Calculated band gaps of crystals of space group P2

Using WC in SIESTA, band gaps were calculated for 8 crystals of space group P2, and the table gives the results. The crystal structures were relaxed beforehand with another method, PBEsol. The column of mean atomic mass follows from the formula alone.

```
crystal    band gap (eV)  mean atomic mass (u)
HfTi2VO8            0.00                  37.8
TaNbIn2O8           3.27                  52.6
SnCO4               1.71                  32.5
WMoSi4              0.00                  65.4
SiGe3O8             2.34                  31.2
GeCO4               3.72                  24.8
SiCO4               6.47                  17.3
NbVIn2O8            2.13                  41.8
```

A tendency is clear: where the mean atomic mass is higher, the band gap is mostly smaller. TaNbIn2O8 runs against this: its mean atomic mass is higher than that of SnCO4 (52.6 u against 32.5 u), yet its band gap, 3.27 eV, is larger than the 1.71 eV of SnCO4.

Taking the 3 crystals that contain carbon as one group, their mean band gap is 3.97 eV, against 1.55 eV for the rest. Replacing one element by the next heavier member of its group, as in SiCO4 6.47 eV, GeCO4 3.72 eV, SnCO4 1.71 eV, lowers the band gap at every step.

Keep in mind that WC usually gives band gaps smaller than those measured.